For 14 crystals that contain tungsten, volume per atom, elastic constant C44 and density were computed with UPET at the PET-MAD-S 1.6 level and are collected below.

<table>
<tr><th>crystal</th><th>structure</th><th>volume per atom (Å³)</th><th>C44 (GPa)</th><th>density (g/cm³)</th></tr>
<tr><td>Na2WS4</td><td>spinel</td><td>24.165</td><td>12.0</td><td>3.515</td></tr>
<tr><td>K2AgWCl6</td><td>Fm-3m</td><td>26.494</td><td>6.4</td><td>3.652</td></tr>
<tr><td>K2ZrWS6</td><td>P4/mmm</td><td>23.303</td><td>28.2</td><td>3.888</td></tr>
<tr><td>K2ZrWSe6</td><td>P4/mmm</td><td>26.864</td><td>20.8</td><td>5.112</td></tr>
<tr><td>TiAl6W</td><td>P4/mmm</td><td>15.112</td><td>100.9</td><td>5.406</td></tr>
<tr><td>K2ZrWO6</td><td>P4/mmm</td><td>13.343</td><td>78.2</td><td>5.591</td></tr>
<tr><td>Zn4WO7</td><td>F-43m</td><td>12.932</td><td>56.4</td><td>5.964</td></tr>
<tr><td>WSi2</td><td>I4/mmm</td><td>13.334</td><td>182.4</td><td>9.963</td></tr>
<tr><td>W2Mo3N5</td><td>P-6m2</td><td>10.114</td><td>70.1</td><td>11.913</td></tr>
<tr><td>HfWMoC2</td><td>R3m</td><td>12.467</td><td>148.6</td><td>12.848</td></tr>
<tr><td>W2MoN3</td><td>P-62c</td><td>10.092</td><td>94.0</td><td>13.866</td></tr>
<tr><td>HfWC</td><td>P3m1</td><td>13.847</td><td>85.3</td><td>14.964</td></tr>
<tr><td>Ta2WN3</td><td>P-6m2</td><td>10.546</td><td>158.6</td><td>15.424</td></tr>
<tr><td>CuPt2W</td><td>P4/mmm</td><td>14.462</td><td>134.5</td><td>18.302</td></tr>
</table>

We find the lowest elastic constant C44 for K2AgWCl6, 6.4 GPa, and the highest for WSi2, 182.4 GPa. A higher density mostly goes with a higher elastic constant C44, though not in every case. For W2Mo3N5 and TiAl6W, the trend is reversed: 11.913 g/cm³ against 5.406 g/cm³ in density, but 70.1 GPa against 100.9 GPa in elastic constant C44, so the elastic constant C44 of W2Mo3N5 is lower. The trend is also broken by HfWC, whose density (14.964 g/cm³) is higher than that of WSi2 (9.963 g/cm³) but whose elastic constant C44 (85.3 GPa) is lower than the 182.4 GPa found for WSi2. Down the group in the series K2ZrWO6 78.2 GPa, K2ZrWS6 28.2 GPa, K2ZrWSe6 20.8 GPa, elastic constant C44 falls at each step. The 4 crystals that contain potassium have a mean elastic constant C44 of 33.4 GPa, the others 104.3 GPa.